### Crystals that contain chlorine: Young's modulus, density and Debye temperature

For 11 crystals that contain chlorine, we calculated the Young's modulus, density and Debye temperature with PBEsol, using VASP, and collect the results here.

| crystal | Young's modulus (GPa) | density (g/cm³) | elastic Debye temperature (K) |
|---|---|---|---|
| K4Na4AsPCl2 (Pm) | 18 | 2.042 | 200.50 |
| K4ClF3 (Pm-3m) | 36 | 2.288 | 293.78 |
| Li2H4BrClO2 (P2_1/m) | 41 | 2.387 | 381.00 |
| CsNa3Cl4 (Pm-3m) | 25 | 2.430 | 216.07 |
| CsKHCl (P4mm) | 16 | 2.632 | 158.63 |
| TiCl2 (fluorite) | 86 | 3.441 | 388.12 |
| CsGeCl3 (R3m) | 25 | 3.511 | 182.80 |
| CsAuCl3 (I4/mmm) | 19 | 4.991 | 129.50 |
| CuCl (rock salt) | 29 | 5.246 | 188.56 |
| Ag2BrCl (P4/mmm) | 27 | 6.376 | 147.53 |
| Ag4Br3Cl (Pm-3m) | 28 | 6.607 | 147.11 |

Of all entries, Ag4Br3Cl has the highest density, at 6.607 g/cm³, and K4Na4AsPCl2 the lowest, at 2.042 g/cm³. Across the table, density and Debye temperature mostly move in opposite directions, a higher density usually meaning a lower Debye temperature. Compare TiCl2 and K4Na4AsPCl2: TiCl2 has the higher density, 3.441 g/cm³ against 2.042 g/cm³, yet its Debye temperature of 388.12 K is higher than the 200.50 K found for K4Na4AsPCl2. For the 3 crystals that contain potassium, the mean density is 2.321 g/cm³, compared with 4.374 g/cm³ for all other entries. For Li2H4BrClO2 and CsNa3Cl4, the density barely differs (2.387 g/cm³, 2.430 g/cm³), while the Debye temperature does (381.00 K, 216.07 K).